**Crystals of three elements: calculated volume per atom and Debye temperature**

I calculated the volume per atom and Debye temperature of 15 crystals of three elements with PET-OMat-S in UPET and list the results in the table below.

```
crystal,volume per atom (Å³),elastic Debye temperature (K)
ZrWN2 (P-3m1),11.18,612.4
W7MoN8 (Imm2),10.27,557.1
Al5Ru3Mo3 (Cm),14.91,423.7
ZnCuP (half-Heusler),15.22,366.8
NiPtSi2 (Pmn2_1),13.83,364.8
Fe2CoRh (Heusler),12.64,336.9
Mn2AlSb (P2_1),15.60,330.1
TaCoSi2 (Pmmm),13.32,299.8
KNa2P (Heusler),24.01,276.8
LaCuPt4 (Cmmm),18.33,252.9
Pt6Si2Ge (P-6),15.19,214.4
CeFeRu (Imma),17.01,190.1
Hg6Se5S (P3m1),30.19,151.4
Cs2PtCl6 (Fm-3m),32.91,138.3
Mg3Cu3Bi4 (P-43m),27.55,58.9
```

Across the table, the volume per atom and the Debye temperature broadly move in opposite directions. Compare ZnCuP and TaCoSi2. The volume per atom of ZnCuP is larger (15.22 Å³ against 13.32 Å³), but its Debye temperature is higher (366.8 K against 299.8 K), contrary to the tendency. Likewise, the volume per atom of Al5Ru3Mo3 (14.91 Å³) is larger than that of Fe2CoRh (12.64 Å³), while the Debye temperature of Al5Ru3Mo3 (423.7 K) is higher than that of Fe2CoRh (336.9 K).